We calculated the minimum optical phonon frequency, maximum zone-centre phonon frequency without LO shift and mean nearest-neighbour distance of 18 crystals that contain platinum with PET-OMat-S, using UPET 0.3.1, and collected the results in the table below. The mean atomic mass is not a calculated result. It follows directly from the formula.

| crystal | mean atomic mass (u) | min. optical phonon at Γ (cm⁻¹) | max. phonon at Γ, no LO shift (cm⁻¹) | mean nearest-neighbour distance (Å) |
|---|---|---|---|---|
| Cu7Ag2Pt3 (P-4m2) | 103.82 | 57.6 | 218 | 2.6394 |
| CoNiPt2 (P3m1) | 126.95 | 44.4 | 279 | 2.5383 |
| BaY2PtO5 (Immm) | 65.58 | −258.7 | 816 | 2.2322 |
| PdPt3SiGe3 (Pm) | 117.20 | 31.5 | 351 | 2.4883 |
| MnAl2FePt4 (R-3m) | 118.13 | −26.9 | 265 | 2.6455 |
| Co3Pt2Re3 (P-6m2) | 140.70 | 78.3 | 217 | 2.6229 |
| HfPtGe (half-Heusler) | 148.73 | 161.1 | 172 | 2.6732 |
| MnGaPt (half-Heusler) | 106.58 | 161.3 | 188 | 2.5852 |
| Pt4B3 (C2/c) | 116.11 | 39.6 | 668 | 2.1062 |
| NiPt2RuGe4 (Pm) | 105.06 | 68.0 | 261 | 2.4763 |
| Hg2Pt (antifluorite) | 198.75 | 79.9 | 108 | 2.8257 |
| PdPt2RuSi4 (Pm) | 88.75 | 71.1 | 415 | 2.4325 |
| FeNi7Pt6 (P4/mmm) | 116.94 | 43.7 | 243 | 2.5630 |
| Ti6PdPt (P4/mmm) | 73.59 | 71.0 | 245 | 2.7535 |
| ErPt4Re (F-43m) | 188.97 | −57.2 | 258 | 2.7957 |
| Fe2CoPt (P2/m) | 91.43 | 77.7 | 272 | 2.6132 |
| Fe3Ni5Pt8 (Amm2) | 126.35 | 56.7 | 274 | 2.6221 |
| GaCuPt (half-Heusler) | 109.45 | 109.2 | 220 | 2.5083 |

- As a rule of thumb for this table, the higher the maximum zone-centre phonon frequency without LO shift, the smaller the mean nearest-neighbour distance, although the trend is not strict.
- For ErPt4Re against MnGaPt it works the other way: the higher maximum zone-centre phonon frequency without LO shift belongs to ErPt4Re (258 cm⁻¹ against 188 cm⁻¹), but the mean nearest-neighbour distance of ErPt4Re is larger (2.7957 Å against 2.5852 Å).
- Of all the crystals listed, BaY2PtO5 has the highest maximum zone-centre phonon frequency without LO shift at 816 cm⁻¹, while Hg2Pt has the lowest at 108 cm⁻¹.

A negative entry in the phonon frequencies above marks an imaginary frequency. Where one appears, the structure is not stable as given.